## Table of lattice parameter a, density and band gap for crystals of space group P2/c

This page collects calculated lattice parameter a, density and band gap for 9 crystals of space group P2/c. The calculations used AM05 in SIESTA. The mean atomic mass follows directly from each formula.

```
crystal	a (Å)	density (g/cm³)	mean atomic mass (u)	band gap (eV)
BiSb	4.65	8.2	165	0.000
TaInO4	4.87	8.1	60	3.448
YTaO4	5.10	7.6	56	3.980
LuNbO4	5.05	7.8	55	3.226
LaNbO4	5.30	6.0	49	3.263
HfTiO4	5.46	6.4	48	2.823
MgWO4	4.72	6.8	45	3.209
YNbO4	5.10	5.6	41	3.269
ZrTiO4	5.48	4.4	34	2.741
```

On the whole, the lattice parameter a is smaller in crystals whose density is higher. Compare LuNbO4 (density 7.8 g/cm³, lattice parameter a 5.05 Å) with MgWO4 (density 6.8 g/cm³, lattice parameter a 4.72 Å). Here the crystal with the higher density has the larger lattice parameter a. The lattice parameter a ranges from 4.65 Å for BiSb to 5.48 Å for ZrTiO4.